Mean nearest-neighbour distance and band gap for crystals of space group P6_322

For 6 crystals of space group P6_322, I calculated the mean nearest-neighbour distance and band gap with PBEsol, using the unnamed plane-wave code. The values are collected below.

```json
[
  {"crystal": "CO2", "mean nearest-neighbour distance (Å)": 1.378, "band gap (eV)": 5.6},
  {"crystal": "SiO2", "mean nearest-neighbour distance (Å)": 1.613, "band gap (eV)": 5.5},
  {"crystal": "GeO2", "mean nearest-neighbour distance (Å)": 1.738, "band gap (eV)": 3.3},
  {"crystal": "SnO2", "mean nearest-neighbour distance (Å)": 1.933, "band gap (eV)": 2.1},
  {"crystal": "Ti3N", "mean nearest-neighbour distance (Å)": 2.053, "band gap (eV)": 0.0},
  {"crystal": "Zr3C2N", "mean nearest-neighbour distance (Å)": 2.311, "band gap (eV)": 0.0}
]
```

There is a general tendency for the mean nearest-neighbour distance to be smaller in crystals whose band gap is larger, with some departures.